Computed effective electron mass and shear modulus of crystals that contain copper

For each of 21 crystals that contain copper, the effective electron mass and shear modulus were calculated with r2SCAN in the unnamed code and entered in the table below.

<table>
<tr><th>crystal</th><th>electron mass (mₑ)</th><th>shear modulus (GPa)</th></tr>
<tr><td>LiCuIBr (P3m1)</td><td>0.248</td><td>9</td></tr>
<tr><td>CuInS2 (P-4m2)</td><td>0.076</td><td>27</td></tr>
<tr><td>LiCuS (P-42m)</td><td>0.193</td><td>37</td></tr>
<tr><td>Li4CuAg3S4 (I-42m)</td><td>0.105</td><td>21</td></tr>
<tr><td>AlCuC2O6 (R-3)</td><td>1.184</td><td>28</td></tr>
<tr><td>Cu3AgSO (R3m)</td><td>0.641</td><td>10</td></tr>
<tr><td>GaCd2CuS4 (I-42m)</td><td>0.148</td><td>24</td></tr>
<tr><td>TiZnCu2S4 (I-42m)</td><td>1.136</td><td>24</td></tr>
<tr><td>Sc2InCu3O6 (C2/m)</td><td>0.746</td><td>44</td></tr>
<tr><td>Cu4SO (P-43m)</td><td>0.208</td><td>3</td></tr>
<tr><td>Cu4BrCl3 (P-43m)</td><td>0.254</td><td>10</td></tr>
<tr><td>Na3CuBr4 (P-43m)</td><td>0.360</td><td>3</td></tr>
<tr><td>Ga4Cu2P2Se3S (C2)</td><td>0.116</td><td>40</td></tr>
<tr><td>Cu2Se (Pn-3m)</td><td>0.355</td><td>1</td></tr>
<tr><td>Ga2CuPS2 (I-4m2)</td><td>0.177</td><td>44</td></tr>
<tr><td>LiCuS (P4_2/mmc)</td><td>0.149</td><td>38</td></tr>
<tr><td>AlGaCu2O4 (P-3m1)</td><td>0.570</td><td>76</td></tr>
<tr><td>InCu7O4 (C2/m)</td><td>0.195</td><td>8</td></tr>
<tr><td>TiZnCu2Se2S2 (Fmm2)</td><td>1.170</td><td>22</td></tr>
<tr><td>Cu4Br3Cl (P-43m)</td><td>0.210</td><td>11</td></tr>
<tr><td>CuBiO2 (R-3m)</td><td>0.410</td><td>20</td></tr>
</table>

Ordering the crystals by effective electron mass does not bring the shear modulus into any recognisable order. The effective electron mass ranges from 0.076 mₑ for CuInS2 to 1.184 mₑ for AlCuC2O6. It should be borne in mind that these calculations say nothing about whether every crystal listed can be synthesised. Some are known only on paper.